I ran LDA calculations in CP2K 2026.2 for 11 crystals that contain selenium, and the table below gives the density and mean nearest-neighbour distance that came out of them.

<table>
<tr><th>crystal</th><th>structure</th><th>density (g/cm³)</th><th>mean nearest-neighbour distance (Å)</th></tr>
<tr><td>MgSe</td><td>zinc blende</td><td>3.309</td><td>2.5627</td></tr>
<tr><td>Mg3TeSe2</td><td>P3m1</td><td>3.523</td><td>2.5938</td></tr>
<tr><td>Al2TeSe</td><td>P3m1</td><td>4.021</td><td>2.5316</td></tr>
<tr><td>Zn2Cd2TeSe2S</td><td>R3m</td><td>5.548</td><td>2.4698</td></tr>
<tr><td>ZrTiSe4</td><td>P2/c</td><td>5.567</td><td>2.5194</td></tr>
<tr><td>In4Te2SeS</td><td>P3m1</td><td>5.612</td><td>2.6883</td></tr>
<tr><td>GaCd2AgSe4</td><td>I-42m</td><td>5.822</td><td>2.4829</td></tr>
<tr><td>MoSeS</td><td>R3m</td><td>6.330</td><td>2.4290</td></tr>
<tr><td>InSbTe2Se</td><td>R3m</td><td>6.686</td><td>2.8817</td></tr>
<tr><td>TlCu4Se3</td><td>P4/mmm</td><td>7.960</td><td>2.5252</td></tr>
<tr><td>Hg3Se2S</td><td>P3m1</td><td>8.115</td><td>2.5866</td></tr>
</table>

Sorting the table by mean nearest-neighbour distance does not bring the density into any recognisable order. The largest mean nearest-neighbour distance belongs to InSbTe2Se and the smallest mean nearest-neighbour distance belongs to MoSeS, with values of 2.8817 Å and 2.4290 Å. Although the mean nearest-neighbour distance of ZrTiSe4 (2.5194 Å) is close to that of TlCu4Se3 (2.5252 Å), the two crystals are quite far apart in density, with 5.567 g/cm³ against 7.960 g/cm³.